Change in volume per atom and distance to the site's neighbours of point defects in crystals that contain barium

The table lists change in volume per atom and distance to the site's neighbours for 10 point defects in crystals that contain barium. All values were calculated with MACE-MPA-0+D3(BJ) in MACE.

```
crystal    crystal structure                                             defect  change in volume (%)  mean distance to neighbours (Å)
BaCu2S2               I4/mmm                         Sr-doped, cell of 25 atoms                 -1.28                            3.189
BaO                NiAs type                                           6.25% Br                  3.83                            3.057
BaSrCd4P4               C2/m                         Ge-doped, cell of 30 atoms                  0.95                            2.724
BaTiO3                  Amm2                                             25% Ni                 -1.13                            2.074
BaSi2                   Pnma                         Ga-doped, cell of 24 atoms                  0.72                            2.518
Ba4Zr3O10             I4/mmm                         Ca-doped, cell of 34 atoms                 -1.70                            2.780
BaZrO3                  Cmmm  16.7% In, +0.8% biaxial strain in the (110) plane                  0.36                            2.176
Ba2MgWO6               Fm-3m                         Cu-doped, cell of 40 atoms                  0.06                            2.134
BaSr2P2O8               R-3m                          Y-doped, cell of 26 atoms                 -3.16                            2.661
BaZr2SnO6               Pmm2                         Bi-doped, cell of 40 atoms                  0.31                            2.302
```

BaO with 6.25% Br has the largest change in volume per atom in the table, 3.83 %. Y-doped BaSr2P2O8 has the smallest, -3.16 %. Sorting by distance to the site's neighbours does not bring out any clear order in change in volume per atom.